Here we compare 9 point defects in crystals that contain tin by their maximum gap near the Fermi level and distance to the site's neighbours. All values come from calculations with LDA in VASP.

| crystal | crystal structure | defect | max. gap near the Fermi level (eV) | mean distance to neighbours (Å) |
|---|---|---|---|---|
| SnSb2Te4 | – | In-doped, sheet, cell of 28 atoms | 0.3 | 3.055 |
| SnSeS | – | 8.33% F, sheet | 0.7 | 2.391 |
| SnS2 | CdI2 type | Rh-doped, cell of 27 atoms | 0.8 | 2.355 |
| Ge3Sn3N8 | Pm | In-doped, cell of 28 atoms | 1.1 | 2.058 |
| SiGeSn2O8 | C2/m | Sb-doped, cell of 36 atoms | 1.3 | 2.021 |
| ZnCdSn2O6 | R3 | Al-doped, cell of 40 atoms | 1.3 | 2.009 |
| Si3SnO8 | C2/m | B-doped, cell of 36 atoms | 3.4 | 1.842 |
| Hf2SiSnO8 | I-4m2 | Ge-doped, cell of 48 atoms | 3.6 | 1.729 |
| Mg2SiSnN4 | I-4 | O-doped, cell of 32 atoms | 1.7 | 1.707 |

Of all entries, Ge-doped Hf2SiSnO8 has the largest maximum gap near the Fermi level, at 3.6 eV, and In-doped SnSb2Te4 the smallest maximum gap near the Fermi level, at 0.3 eV. In most cases, a crystal with a larger distance to the site's neighbours shows a smaller maximum gap near the Fermi level.

Compare B-doped Si3SnO8 with O-doped Mg2SiSnN4: the distance to the site's neighbours is 1.842 Å for B-doped Si3SnO8 and 1.707 Å for O-doped Mg2SiSnN4, while the maximum gap near the Fermi level is 3.4 eV and 1.7 eV. So the crystal with the larger distance to the site's neighbours here has the larger maximum gap near the Fermi level. The mean maximum gap near the Fermi level is 2.5 eV among the 4 crystals that contain silicon, compared with 0.8 eV among the others. A similar distance to the site's neighbours, 1.729 Å for Ge-doped Hf2SiSnO8 and 1.707 Å for O-doped Mg2SiSnN4, does not bring a similar maximum gap near the Fermi level. The values are 3.6 eV and 1.7 eV.